Calculated bulk modulus and elastic constant C13 for crystals of space group P3m1

Calculations with PET-MAD-S 1.6 in UPET 0.3.1 supplied the bulk modulus and elastic constant C13 for the 15 crystals of space group P3m1 listed here.

| crystal | bulk modulus (GPa) | C13 (GPa) |
|---|---|---|
| Si5C | 105.48 | 62.95 |
| Li6Mg5Al | 29.49 | 11.47 |
| Cu4TeSeS2 | 79.17 | 67.52 |
| CdCu3S4 | 78.74 | 61.74 |
| Zr4Ge3Sn | 95.58 | 73.47 |
| Mg2CdTe2Se | 40.30 | 26.88 |
| Zn2Cd3HgTe6 | 40.40 | 26.95 |
| Si5Ge3SnC3 | 110.41 | 60.50 |
| GeSnPb2 | 39.83 | 25.21 |
| Al2GaInSb4 | 48.44 | 23.51 |
| Al2BAs3 | 81.50 | 40.28 |
| RuWC2 | 259.76 | 241.23 |
| Al3As2P | 71.29 | 34.68 |
| W2MoN3 | 251.77 | 254.82 |
| Cu4BrCl3 | 57.91 | 46.81 |

The highest elastic constant C13 in the table belongs to W2MoN3 (254.82 GPa), the lowest to Li6Mg5Al (11.47 GPa). A higher elastic constant C13 usually goes along with a higher bulk modulus, although the pattern is not strict. One departure from the rule concerns Cu4TeSeS2 and Si5Ge3SnC3. Although Cu4TeSeS2 has the higher elastic constant C13 (67.52 GPa, compared with 60.50 GPa), its bulk modulus of 79.17 GPa is lower than the 110.41 GPa of Si5Ge3SnC3. One more counterexample is found in CdCu3S4 and Al2BAs3. Even though CdCu3S4 has the higher elastic constant C13 of the two (61.74 GPa versus 40.28 GPa), the bulk modulus of CdCu3S4 is lower, at 78.74 GPa compared with 81.50 GPa.